Calculated maximum zone-centre phonon frequency without LO shift, shear modulus and bulk modulus for crystals that contain fluorine

Below you'll find 8 crystals that contain fluorine with their maximum zone-centre phonon frequency without LO shift, shear modulus and bulk modulus. These are calculated values. The method was PET-MAD-S 1.6+D3(BJ), run in UPET.

| crystal | structure | max. phonon at Γ, no LO shift (cm⁻¹) | shear modulus (GPa) | bulk modulus (GPa) |
|---|---|---|---|---|
| Sc2In2Sb3F3 | C2 | 410.39 | 9.80 | 41 |
| CuAgF4 | P2_1/c | 608.53 | 14.90 | 33 |
| Sc2In2As3F3 | C2 | 415.13 | 16.87 | 47 |
| BiAsN2F2 | C2/c | 905.75 | 27.08 | 43 |
| NbInF8 | Amm2 | 715.73 | 31.59 | 46 |
| ScNbF8 | Amm2 | 720.51 | 34.46 | 44 |
| BiSbN2F2 | C2/c | 712.49 | 40.09 | 74 |
| Ba2Hf2N3F3 | P-4m2 | 859.57 | 73.91 | 129 |

Crystals with a higher shear modulus mostly have a higher bulk modulus as well. It is a tendency, not a strict rule. ScNbF8 is one case that doesn't fit. Its shear modulus of 34.46 GPa is higher than the 16.87 GPa of Sc2In2As3F3. Its bulk modulus of 44 GPa is lower than the 47 GPa of Sc2In2As3F3.